A survey of change in volume per atom and distance to the site's neighbours in selenium-doped crystals

Listed below are 16 selenium-doped crystals together with their change in volume per atom and distance to the site's neighbours, as calculated with PET-OMat-S in UPET.

```
crystal   crystal structure                                                             defect  change in volume (%)  mean distance to neighbours (Å)
K4ZnP2                 R-3m                                         Se-doped, cell of 28 atoms                  1.58                             2.34
CdSnAs2               P-4m2                                         Se-doped, cell of 32 atoms                  0.76                             2.79
CaF2               fluorite                                         Se-doped, cell of 24 atoms                  9.23                             2.67
YSb               rock salt                                         Se-doped, cell of 32 atoms                 -1.07                             3.06
Pd4S                P-42_1c                                         Se-doped, cell of 40 atoms                  0.80                             2.50
KNa3I4                Pm-3m                                         Se-doped, cell of 32 atoms                 -1.97                             2.92
Cs3RbBr4              Im-3m                                         Se-doped, cell of 32 atoms                  0.19                             3.71
InBF4                  Pnma                                         Se-doped, cell of 24 atoms                  8.30                             2.13
Ga5As4P                Imm2                                         Se-doped, cell of 30 atoms                  0.82                             2.60
Nb4AsP3                  Cc                                         Se-doped, cell of 32 atoms                  0.55                             2.63
B6P                    R-3m                                         Se-doped, cell of 28 atoms                  1.79                             1.99
Nb3S4                P6_3/m                                         Se-doped, cell of 28 atoms                  1.38                             2.68
AlAgS2                I-42d                                         Se-doped, cell of 32 atoms                  0.95                             2.53
Al5GaP6                  Pm                                         Se-doped, cell of 24 atoms                  0.76                             2.53
ZnGeAs2               I-42d  Se-doped, +3% biaxial strain in the (001) plane, cell of 32 atoms                  0.56                             2.59
Ge3N4                 I-43d                                         Se-doped, cell of 28 atoms                  5.44                             2.33
```

Of the crystals in the table, Se-doped Cs3RbBr4 has the largest distance to the site's neighbours, at 3.71 Å, and Se-doped B6P the smallest, at 1.99 Å. As a rule, crystals with a larger distance to the site's neighbours tend to have a smaller change in volume per atom, though the tendency is not strict. The tendency breaks down for Se-doped CaF2 and Se-doped Pd4S: Se-doped CaF2 has the larger distance to the site's neighbours of the two (2.67 Å against 2.50 Å), yet its change in volume per atom (9.23 %) is larger than that of Se-doped Pd4S (0.80 %). Compare Se-doped CaF2 and Se-doped Nb3S4: the distance to the site's neighbours is 2.67 Å and 2.68 Å, nearly identical, whereas the change in volume per atom is 9.23 % and 1.38 %.